For 17 point defects in crystals that contain titanium I calculated the density of states near the Fermi level, defect formation energy and maximum shift of a host atom with PBE, using the unnamed code. The results are in the table.

| crystal | crystal structure | defect | DOS within 0.4 eV of the Fermi level (states/eV per atom) | defect formation energy (eV) | max. shift of a host atom (Å) |
|---|---|---|---|---|---|
| TiB | Pnma | Ti vacancy, cell of 31 atoms | 0.594 | 5.02 | 0.10 |
| HfTi5W2C8 | C2/m | W vacancy, cell of 31 atoms | 0.259 | 4.15 | 0.06 |
| TiW2 | Cmmm | Ti vacancy, cell of 35 atoms | 0.950 | 3.44 | 0.10 |
| TiCoSi | P-62m | Ti vacancy, cell of 26 atoms | 0.740 | 3.09 | 0.39 |
| TiNi | P2_1/m | Ti vacancy, −1.5% biaxial strain in the (010) plane, cell of 23 atoms | 0.990 | 2.76 | 0.21 |
| ZrTi2N3 | I4/mmm | N vacancy (next to 5 Ti and 1 Zr), cell of 29 atoms | 0.442 | 2.64 | 0.12 |
| TiNbSiGe | Cm | Ge vacancy, cell of 31 atoms | 0.587 | 2.07 | 0.23 |
| TiNb3C2N2 | P-6m2 | N vacancy, cell of 31 atoms | 0.432 | 2.00 | 0.15 |
| Ti2SiGe | C2/m | Ti vacancy, cell of 31 atoms | 0.643 | 1.77 | 0.14 |
| TiAl6Mo | C2/m | Al vacancy (next to 8 Al, 2 Mo and 2 Ti), cell of 23 atoms | 0.398 | 1.73 | 0.11 |
| ZrTiSi4 | F222 | C interstitial, cell of 37 atoms | 0.319 | 1.70 | 0.28 |
| TiPt | Pmma | Pt vacancy, cell of 31 atoms | 1.057 | 1.31 | 0.12 |
| TiMn2B6 | R-3m | Mn vacancy, cell of 35 atoms | 0.366 | 1.26 | 0.04 |
| TiNbMo2 | C2/m | Ti-on-Mo antisite, cell of 32 atoms | 1.076 | 0.09 | 0.10 |
| Ti5Nb | P6/mmm | Ti-on-Nb antisite, cell of 36 atoms | 1.334 | 0.03 | 0.01 |
| LuTiSi | P4/nmm | O interstitial, cell of 25 atoms | 0.808 | -4.43 | 0.23 |
| TiRuO4 | P-42_1m | Ti-on-Ru antisite, cell of 24 atoms | 0.434 | -5.95 | 0.10 |

Plotting the defect formation energy against the maximum shift of a host atom for these crystals gave no clear pattern. Of all the crystals in the table, the Ti vacancy in TiCoSi came out with the largest maximum shift of a host atom, 0.39 Å, while the Ti-on-Nb antisite in Ti5Nb came out with the smallest maximum shift of a host atom, 0.01 Å. The 5 crystals that contain silicon had a mean maximum shift of a host atom of 0.25 Å, against 0.10 Å for the rest.